Using UPET at the PET-OMAD-S level, we obtain the Grüneisen parameter, heat capacity at 300 K, Poisson's ratio and elastic constant C11 for 8 crystals that contain titanium. The table below summarizes them.

\begin{tabular}{lrrrrr}
\hline
crystal & structure & Grüneisen parameter at 300 K & isobaric heat capacity at 300 K (J/(K·mol of atoms)) & Poisson's ratio & C11 (GPa) \\
\hline
Mg3TiB8 & P6/mmm & 0.744 & 15.9 & 0.1648 & 468 \\
Ba2HfTiO6 & Fm-3m & 1.815 & 21.1 & 0.2404 & 303 \\
TiAlN2 & I-42d & 0.733 & 17.6 & 0.3247 & 260 \\
TiNiGe & half-Heusler & 1.494 & 22.9 & 0.2659 & 250 \\
TiNiSn & half-Heusler & 1.487 & 23.3 & 0.2684 & 229 \\
Ti3InN & Pm-3m & 1.605 & 21.8 & 0.3575 & 206 \\
TiAlAgIr & F-43m & 2.302 & 23.7 & 0.3867 & 199 \\
TiAlCu & P3m1 & 2.132 & 23.8 & 0.3657 & 168 \\
\hline
\end{tabular}

On the whole, the Poisson's ratio falls as the elastic constant C11 rises, although the trend admits exceptions. One exception concerns TiAlN2 and TiNiGe: TiAlN2 has the higher elastic constant C11, 260 GPa compared with 250 GPa, but its Poisson's ratio, 0.3247, is higher than the 0.2659 of TiNiGe.